The formation energy, shear modulus and Debye temperature of selected crystals that contain tantalum, as calculated

The table below collects the formation energy, shear modulus and Debye temperature for 14 crystals that contain tantalum. Every value comes from a PBEsol calculation carried out in the unnamed plane-wave code. Whether every crystal in this set can be made is not something these calculations reveal, and some of the structures exist only on paper.

```
crystal     structure  formation energy (eV/atom)  shear modulus (GPa)  elastic Debye temperature (K)
ZrTa3C4          Pmmm                     -0.7643               222.14                          617.9
Ta2NbWMo2        Cmm2                     -0.0839                82.85                          320.2
TaNbC2            P-6                     -0.1127                85.99                          422.0
TaCu3S4         P-43m                     -0.6318                27.96                          282.6
Ta4CrRu3N4       I4mm                     -0.7123               163.80                          509.5
TaVN2            Pmm2                     -1.2961               255.16                          736.8
TaSi2          P6_422                     -0.5831               152.21                          551.0
Ta5V3N8          Amm2                     -1.2452               222.22                          652.7
ZrTa3Al2C2       P3m1                     -0.6204               123.39                          471.6
Zr2TiTaN4      P4/mmm                     -1.6783               169.54                          651.2
TiTaGe2          Amm2                     -0.3674                47.68                          295.2
Ta3VC4          Pm-3m                     -0.6075               219.35                          626.4
TaAlCu           Imma                     -0.2797               115.25                          449.7
TaAlC2           R-3m                     -0.1569               149.42                          608.2
```

Looking at the shear modulus and the Debye temperature side by side, the two tend to increase together: a higher shear modulus mostly comes with a higher Debye temperature. One departure from this trend is ZrTa3C4: its shear modulus of 222.14 GPa is higher than that of Zr2TiTaN4 (169.54 GPa), yet its Debye temperature, 617.9 K, is lower than the 651.2 K of Zr2TiTaN4. Taken together, the 3 crystals in the table that contain vanadium reach a mean shear modulus of 232.24 GPa, while the others average 121.84 GPa. The shear modulus is highest for TaVN2, with 255.16 GPa, and lowest for TaCu3S4, with 27.96 GPa.